**Point defects in crystals that contain germanium: distance to the site's neighbours and density of states near the Fermi level**

Calculations with PBE, carried out in the unnamed plane-wave code, yielded the distance to the site's neighbours and density of states near the Fermi level of the 9 point defects in crystals that contain germanium shown in the table.

```
crystal      crystal structure                      defect  mean distance to neighbours (Å)  DOS within 0.4 eV of the Fermi level (states/eV per atom)
WSiGe                     Pmmn  Re-doped, cell of 24 atoms                           2.6970                                                       0.22
Si5Ge3Sn6                   Cm                    8.33% Sb                           2.8053                                                       0.16
Ge7Sn                     Amm2                    14.3% As                           2.5851                                                       0.25
PdPtSiGe                P2_1/m                      25% Cu                           2.7174                                                       0.30
Si4GeSn3                    P2                      25% Bi                           2.8271                                                       0.22
AuGe2SbTe5                P3m1  Br-doped, cell of 36 atoms                           3.1090                                                       0.38
Ni2SiGe                 Pmc2_1                      25% Co                           2.5598                                                       0.49
Ni3PtSi2Ge2               Amm2                    12.5% Sb                           2.5460                                                       0.34
Si2GeSnC2                 P3m1  Ga-doped, cell of 54 atoms                           2.3040                                                       0.13
```

Among the crystals listed, Br-doped AuGe2SbTe5 has the largest distance to the site's neighbours, at 3.1090 Å, and Ga-doped Si2GeSnC2 the smallest, at 2.3040 Å. Within this set, the distance to the site's neighbours gives no clear indication of the density of states near the Fermi level. Nearly equal distance to the site's neighbours (2.5598 Å for Ni2SiGe with 25% Co, 2.5460 Å for Ni3PtSi2Ge2 with 12.5% Sb) does not imply similar density of states near the Fermi level here, as the values of 0.49 states/eV per atom and 0.34 states/eV per atom show.